Below are 7 films with (101) faces. For each one the table gives the maximum atomic spin moment and density of states near the Fermi level, as calculated with r2SCAN in VASP. The structures used here had been relaxed beforehand with a different method, PBE.

```
crystal         crystal structure                    film  max. spin moment of an atom (μB)  DOS within 0.2 eV of the Fermi level (states/eV per atom)
SrCo2As2(101)              I4/mmm                   3.8 Å                               1.5                                                      0.625
CaFe2AsP(101)                   –  7 Å, As at the surface                               2.5                                                      0.623
SrFe2As2(101)              I4/mmm                  11.3 Å                               2.7                                                      0.541
CaFe2SbP(101)                   –  7 Å, Sb at the surface                               2.7                                                      0.609
KNi2S2(101)                I4/mmm                   7.3 Å                               0.8                                                      0.459
CaCo2As2(101)              I4/mmm                   3.7 Å                               1.3                                                      0.632
SrFe2BiAs(101)                  –  8 Å, Bi at the surface                               2.7                                                      0.529
```

A similar density of states near the Fermi level does not guarantee a similar maximum atomic spin moment. For SrCo2As2(101) the values are 0.625 states/eV per atom and 1.5 μB, for CaFe2AsP(101) they are 0.623 states/eV per atom and 2.5 μB. There is no obvious link between density of states near the Fermi level and maximum atomic spin moment among these crystals.